Calculated band gaps for crystals that contain chlorine

This table covers 16 crystals that contain chlorine. It shows band gaps. These were computed with r2SCAN+D3(BJ), using GPAW. The structures used here come from an earlier relaxation with PBE. The mean atomic mass is not a calculated result. It follows from the formula.

```
crystal            structure  band gap (eV)  mean atomic mass (u)
Cd2AsCl                 P3m1            0.0                 83.80
InAgAsCl          I2_12_12_1            0.5                 83.27
CuAgCl2                P-4m2            0.6                 60.58
Cu3AgCl4               P-43m            0.7                 55.04
CuBiSCl2                Cmcm            0.8                 75.10
CuCl             zinc blende            0.9                 49.50
CsGeCl3     cubic perovskite            1.2                 62.38
Cs2GePbCl6            P4/mmm            1.6                 75.84
AgCl             zinc blende            1.6                 71.66
Cs2SnPbCl6            P4/mmm            1.7                 80.44
Cs2PbCl6               Fm-3m            1.7                 76.19
ZnSnCl6                  R-3            2.2                 49.60
CsPbCl3     cubic perovskite            2.5                 89.29
ZnSiCl6                  R-3            2.7                 38.27
Cs2ClF                  R-3m            5.6                 80.07
CsMgCl3             P6_3/mmc            5.9                 52.71
```

Knowing the band gap of a crystal here does not help to guess its mean atomic mass. The largest band gap in the table belongs to CsMgCl3. The smallest belongs to Cd2AsCl.